We calculated the band gaps of 12 crystals that contain antimony with PBE0, using VASP 6.6.1, and collect the values below. Structures used here come from earlier relaxations with PBEsol. No calculation was needed for the mean atomic mass, which follows from the formula.

```
crystal                band gap (eV)  mean atomic mass (u)
Sr2CaSbN (P4/mmm)                1.5                 70.22
YNiSb (half-Heusler)             1.2                 89.79
Al3SbAs2 (Imm2)                  2.5                 58.76
Sr3SbN (Pm-3m)                   1.6                 79.73
Ga3InSb4 (P-43m)                 1.2                101.38
Mg3Sb2 (P-3m1)                   1.2                 63.29
Al2SbAs (P3m1)                   1.7                 62.66
NbPb2SbO6 (Amm2)                 3.6                 72.51
GdPtSb (half-Heusler)            1.4                158.03
Al4SbAs2P (Pmm2)                 2.0                 51.31
Sb2O3 (Pccn)                     3.7                 58.30
Lu3YNi4Sb4 (P-43m)               1.1                111.30
```

At the top of the band gap range stands Sb2O3 with 3.7 eV. At the bottom stands Lu3YNi4Sb4 with 1.1 eV. As the mean atomic mass grows, the band gap tends to fall, though not in every case. Compare Sr3SbN and Mg3Sb2: the mean atomic mass is 79.73 u for Sr3SbN and 63.29 u for Mg3Sb2, while the band gap is 1.6 eV and 1.2 eV. Against the tendency, the band gap of Sr3SbN is larger. For Al3SbAs2 the mean atomic mass is 58.76 u and the band gap 2.5 eV. For Sb2O3 the values are 58.30 u and 3.7 eV, close in the first and clearly different in the second.